Films with (110) faces that contain lead: band gap and mean nearest-neighbour distance

The table lists the band gap and mean nearest-neighbour distance of 13 films with (110) faces that contain lead, calculated with r2SCAN in VASP 6.6.1.

| crystal | crystal structure | film | band gap (eV) | mean nearest-neighbour distance (Å) |
|---|---|---|---|---|
| Pb3TeSe2(110) | P2/m | 3.8 Å | 0.563 | 2.83 |
| LiPb(110) | – | 10 Å, Pb at the surface | 0.000 | 2.98 |
| PbS(110) | rock salt | 12.5 Å | 1.433 | 2.76 |
| PbO2(110) | rutile | 3.5 Å | 0.000 | 2.15 |
| Sn4PbSe5(110) | I4/mmm | 6.0 Å | 1.055 | 2.73 |
| PbSe(110) | rock salt | 6.6 Å | 0.000 | 3.01 |
| Pb2TeSe(110) | P4mm | 6.3 Å | 1.361 | 2.88 |
| Pd3Sn10Pb2(110) | – | 8 Å, Pb at the surface | 0.000 | 2.70 |
| SrPbTe2(110) | – | 9 Å, Pb at the surface | 1.060 | 3.16 |
| MgPb2Te2Se(110) | I4mm | 9.4 Å | 1.094 | 2.90 |
| PbTe(110) | rock salt | 11.4 Å | 0.507 | 3.15 |
| SnPbTe2(110) | P4/mmm | 6.4 Å | 1.008 | 2.95 |
| Pb2SeS(110) | P4/mmm | 12.0 Å | 1.538 | 2.77 |

Within this table, mean nearest-neighbour distance does not follow band gap in any evident way. The mean nearest-neighbour distance ranges from 2.15 Å for PbO2(110) to 3.16 Å for SrPbTe2(110).